Table: basal-plane lattice thermal conductivity at 300 K and transverse speed of sound for crystals that contain cadmium

In this table you will find 9 crystals that contain cadmium. I computed their basal-plane lattice thermal conductivity at 300 K and transverse speed of sound with PBEsol, running VASP. The column with the mean atomic mass needs no calculation, since the formula already fixes it.

| crystal | structure | basal-plane lattice thermal conductivity at 300 K (W/(m K)) | transverse speed of sound (km/s) | mean atomic mass (u) |
|---|---|---|---|---|
| CdGeN2 | R-3m | 8.7 | 3.21 | 53 |
| ZnCd2S3 | I-4m2 | 10.9 | 2.13 | 64 |
| MgCd2S3 | P3m1 | 11.2 | 2.11 | 58 |
| Cd2SeS | P-4m2 | 9.5 | 1.76 | 84 |
| Cd5TeSeS3 | R3m | 3.8 | 1.71 | 86 |
| Mg2ZnCd2Te5 | R3m | 4.7 | 1.68 | 98 |
| CdHgS2 | P-4m2 | 2.3 | 1.63 | 94 |
| MgCd2Te3 | I-4m2 | 4.9 | 1.60 | 105 |
| Cd3Te2Se | I-4m2 | 4.6 | 1.57 | 112 |

Of the crystals in the table, CdGeN2 has the highest transverse speed of sound (3.21 km/s) and Cd3Te2Se the lowest (1.57 km/s). Where the mean atomic mass is higher, the transverse speed of sound is mostly lower.

Not every pair fits. For ZnCd2S3 and MgCd2S3 the mean atomic mass is 64 u and 58 u, the transverse speed of sound 2.13 km/s and 2.11 km/s, so ZnCd2S3 has the higher transverse speed of sound in spite of its higher mean atomic mass. Splitting the table into the 4 crystals that contain tellurium and the rest, I find mean values of transverse speed of sound of 1.64 km/s and 2.17 km/s.